# Values of surface energy, mean nearest-neighbour distance, electron affinity and minimum direct gap in a set of films that contain tellurium

For 9 films that contain tellurium, the surface energy, mean nearest-neighbour distance, electron affinity and minimum direct gap were calculated with r2SCAN using VASP, and the results are collected below.

| crystal | crystal structure | film | surface energy (J/m²) | mean nearest-neighbour distance (Å) | electron affinity (eV) | minimum direct gap (eV) |
|---|---|---|---|---|---|---|
| Ca2TeSe(11-20) | R3m | 4.7 Å | 0.402 | 2.80 | 2.592 | 3.05 |
| MgTe(110) | zinc blende | 9.2 Å | 0.379 | 2.74 | 2.918 | 3.22 |
| MgZnTe2(11-20) | R3m | 6.6 Å | 0.357 | 2.64 | 3.402 | 2.46 |
| Ge2TeSe(010) | Cm | 10.1 Å | 0.330 | 2.57 | 4.117 | 1.16 |
| MgCdTe2(11-20) | R3m | 9.2 Å | 0.323 | 2.76 | 3.468 | 2.38 |
| Cd5Te4S(11-20) | R3m | 4.5 Å | 0.221 | 2.68 | 3.338 | 2.39 |
| Sc2GeTe4(100) | I-4m2 | 5.8 Å | 0.203 | 2.78 | 4.132 | 1.39 |
| K2Te(111) | antifluorite | 4.8 Å | 0.164 | 3.53 | 1.065 | 2.59 |
| AuTeI(001) | P2_1/c | 7.1 Å | 0.146 | 2.63 | 4.698 | 1.63 |

MgTe(110) has the largest minimum direct gap (3.22 eV) and Ge2TeSe(010) the smallest minimum direct gap (1.16 eV). A larger minimum direct gap mostly goes with a smaller electron affinity, though not in every case. MgTe(110) runs against this trend: its minimum direct gap is larger than that of K2Te(111) (3.22 eV against 2.59 eV), yet its electron affinity is larger (2.918 eV against 1.065 eV). The mean minimum direct gap is 2.69 eV among the 3 crystals that contain magnesium and 2.04 eV among the rest.